Computed maximum instantaneous d-shell moment and band gap of crystals of space group R3c

The table covers 11 crystals of space group R3c. Their maximum instantaneous d-shell moment and band gap were not measured but calculated, using PBEsol+DMFT as implemented in w2dynamics. The crystal structures had been relaxed with r2SCAN before these calculations. The calculations assume a paramagnet at 600 K.

```
crystal  max. instantaneous moment of a d shell (μB)  band gap (eV)
MgTiO3                                         1.171            4.8
LiNbO3                                         1.359            4.8
CdTiO3                                         1.175            4.0
BiFeO3                                         4.713            3.0
TiFeO3                                         3.838            1.8
TiRuO3                                         1.149            1.7
VGaO3                                          2.141            1.5
VInO3                                          2.139            1.1
LiNbS3                                         1.630            1.1
LiNbSe3                                        1.674            0.9
TiGaO3                                         1.313            0.8
```

In this set, the band gap did not follow the maximum instantaneous d-shell moment in any clear way. MgTiO3 and TiRuO3 showed that a similar maximum instantaneous d-shell moment (1.171 μB against 1.149 μB) need not mean a similar band gap: they had 4.8 eV and 1.7 eV. For the series LiNbO3 4.8 eV, LiNbS3 1.1 eV, LiNbSe3 0.9 eV, where one element was replaced by the next heavier one in its group each time, the band gap fell throughout.